**Formation energy and volume per atom of crystals of four elements**

For 12 crystals of four elements, I ran PBEsol calculations in VASP 6.6.1 and collected the formation energy and volume per atom in the table below. The mean atomic mass column needs no calculation, since it is fixed by the formula.

```
crystal      structure  formation energy (eV/atom)  mean atomic mass (u)  volume per atom (Å³)
LaSc2InO6           R3                      −2.987                 43.96                 14.06
Ti2NbVO8          Pmmm                      −2.838                 30.63                 10.58
SrSc2SnO6          R32                      −2.796                 39.22                 12.79
Ba2TaAsO6       P4/mmm                      −2.599                 62.65                 13.90
CaNb2PbO6       P4/mmm                      −2.488                 52.91                 12.88
HfTiGe2O8         Pmm2                      −2.397                 41.63                 11.14
ScTlCu2O4        P-6m2                      −1.503                 55.05                 13.81
Rb3KHg2O4         Amm2                      −1.085                 76.07                 23.43
Zn6Te2SeS3        Pmm2                      −0.605                 68.55                 22.47
ZrTa2NiSi4          Pm                      −0.504                 78.02                 15.29
Cd4Hg2Se3S3       P3m1                      −0.447                 98.66                 26.75
AlGaAsP           Pmm2                      −0.420                 50.65                 21.51
```

Ti2NbVO8 sits at the low end with a volume per atom of 10.58 Å³, and Cd4Hg2Se3S3 at the high end with 26.75 Å³. There is a tendency for the volume per atom to be larger where the mean atomic mass is higher. Compare Ba2TaAsO6 with AlGaAsP: at 62.65 u against 50.65 u, the mean atomic mass of Ba2TaAsO6 is higher, while its volume per atom of 13.90 Å³ is smaller than the 21.51 Å³ of AlGaAsP. For the 8 crystals that contain oxygen, the mean volume per atom comes to 14.07 Å³, compared with 21.50 Å³ for all other entries.